Results for crystals that contain magnesium: cohesive energies

Below are calculated values for 18 crystals that contain magnesium. The table gives the cohesive energies, computed with RPA@HF in VASP 6.6.1. The crystal structures were relaxed beforehand with another method, HSE06. The mean atomic mass column is not computed. It is fixed by the chemical formula.

| crystal | cohesive energy (eV/atom) | mean atomic mass (u) |
|---|---|---|
| MgTe (rock salt) | 2.7 | 76 |
| MgTe (wurtzite) | 2.8 | 76 |
| MgCdSe2 (P-4m2) | 2.9 | 74 |
| MgSe (rock salt) | 3.4 | 52 |
| MgSe (zinc blende) | 3.4 | 52 |
| MgCdS2 (P-4m2) | 3.2 | 50 |
| MgCdS2 (P3m1) | 3.2 | 50 |
| MgGeS3 (R-3) | 3.3 | 39 |
| MgZnS2 (P3m1) | 3.3 | 38 |
| SrMgO2 (P4/mmm) | 4.5 | 36 |
| MgGeN2 (R-3m) | 3.2 | 31 |
| MgZnO2 (P3m1) | 4.1 | 30 |
| MgGeO3 (R-3) | 4.8 | 29 |
| MgS (zinc blende) | 3.8 | 28 |
| MgS (wurtzite) | 3.8 | 28 |
| MgZnC2N4 (P2/m) | 4.6 | 21 |
| MgO (wurtzite) | 4.8 | 20 |
| MgCN2 (R-3m) | 5.0 | 16 |

In general, a higher cohesive energy goes with a lower mean atomic mass. An exception to the trend: MgSe (rock salt) has a higher cohesive energy than MgGeN2 (3.4 eV/atom against 3.2 eV/atom), but a higher mean atomic mass (52 u against 31 u). The 4 crystals that contain oxygen have a mean cohesive energy of 4.5 eV/atom. The others have a mean of 3.5 eV/atom. The cohesive energy is highest for MgCN2 (5.0 eV/atom) and lowest for MgTe (rock salt) (2.7 eV/atom).